Below are the lattice parameter a and shear modulus of 12 crystals with the cubic perovskite structure that contain fluorine. They were calculated with UPET, using PET-MAD-S 1.6.

```json
[
  {"crystal": "KMgF3", "a (Å)": 3.98, "shear modulus (GPa)": 53.4},
  {"crystal": "RbMgF3", "a (Å)": 4.06, "shear modulus (GPa)": 50.1},
  {"crystal": "MgAgF3", "a (Å)": 3.91, "shear modulus (GPa)": 43.5},
  {"crystal": "CsMgF3", "a (Å)": 4.19, "shear modulus (GPa)": 42.8},
  {"crystal": "MgAuF3", "a (Å)": 3.94, "shear modulus (GPa)": 38.5},
  {"crystal": "CsZnF3", "a (Å)": 4.21, "shear modulus (GPa)": 35.5},
  {"crystal": "ZnTlF3", "a (Å)": 4.12, "shear modulus (GPa)": 32.1},
  {"crystal": "CsCdF3", "a (Å)": 4.47, "shear modulus (GPa)": 26.7},
  {"crystal": "CsSrF3", "a (Å)": 4.76, "shear modulus (GPa)": 21.9},
  {"crystal": "CsHgF3", "a (Å)": 4.59, "shear modulus (GPa)": 17.8},
  {"crystal": "CsPbF3", "a (Å)": 4.83, "shear modulus (GPa)": 16.7},
  {"crystal": "BaCuF3", "a (Å)": 4.22, "shear modulus (GPa)": 14.6}
]
```

KMgF3 had the highest shear modulus in the table (53.4 GPa), and BaCuF3 had the lowest shear modulus (14.6 GPa). A higher shear modulus generally went together with a smaller lattice parameter a. CsSrF3 was an exception when compared with BaCuF3. Its shear modulus was higher, 21.9 GPa against 14.6 GPa, and yet its lattice parameter a was larger, 4.76 Å against 4.22 Å. The mean shear modulus was 45.7 GPa for the 5 crystals that contain magnesium, and 23.6 GPa for the rest.